The net spin moment per atom, mean nearest-neighbour distance and density of crystals that contain rhodium from calculation

For 15 crystals that contain rhodium, the net spin moment per atom, mean nearest-neighbour distance and density were computed with the unnamed code using PBE. The values are collected in the table below. As for the mean atomic mass, it follows from the formula alone and is not a product of the calculations.

| crystal | structure | net moment per atom (μB) | mean nearest-neighbour distance (Å) | density (g/cm³) | mean atomic mass (u) |
|---|---|---|---|---|---|
| MnRh2O4 | spinel | 0.0 | 2.0520 | 6.6 | 46.39 |
| Mn2In3Rh2Sb | Pm | 0.0 | 2.7345 | 8.9 | 97.74 |
| Cs4PtRhF12 | P-3m1 | 0.1 | 2.2339 | 4.8 | 58.76 |
| TaCo3Rh3W | P-4m2 | 0.1 | 2.6068 | 13.3 | 106.29 |
| TiAl2Rh | I4/mmm | 0.3 | 2.6841 | 5.7 | 51.19 |
| FeCuRh2F12 | P-1 | 0.4 | 1.9557 | 4.5 | 34.57 |
| Co2Pt3Rh | P4/mmm | 0.8 | 2.6591 | 16.0 | 134.34 |
| CoNiCuRh | C2 | 0.8 | 2.5032 | 9.7 | 71.02 |
| CoNiCuRh | Cm | 0.8 | 2.5042 | 9.7 | 71.02 |
| Co3Ni2CuRh2 | Fmm2 | 1.0 | 2.5390 | 9.7 | 70.44 |
| Co6Ni5Rh | P3m1 | 1.2 | 2.4722 | 9.2 | 62.50 |
| MnRh2Sn | Heusler | 1.2 | 2.7245 | 10.1 | 94.87 |
| Fe2Ni5Rh | Pmmm | 1.2 | 2.5117 | 9.1 | 63.51 |
| Co2NiRh | Pmm2 | 1.2 | 2.5301 | 9.7 | 69.87 |
| Co5Rh | Pmm2 | 1.5 | 2.4907 | 9.5 | 66.26 |

Where the mean nearest-neighbour distance is larger, the mean atomic mass is usually higher too. The tendency is not without exceptions. Thus TiAl2Rh has a larger mean nearest-neighbour distance than CoNiCuRh (C2) (2.6841 Å against 2.5032 Å), yet its mean atomic mass is lower: 51.19 u compared with 71.02 u. At the upper end of the mean nearest-neighbour distance values stands Mn2In3Rh2Sb with 2.7345 Å. The lower end is held by FeCuRh2F12, with 1.9557 Å. Between TiAl2Rh and Co2Pt3Rh, the mean nearest-neighbour distance hardly differs (2.6841 Å compared with 2.6591 Å), while the mean atomic mass differs markedly (51.19 u compared with 134.34 u). Slightly too large volumes, and therefore slightly too low densities, are usual for PBE.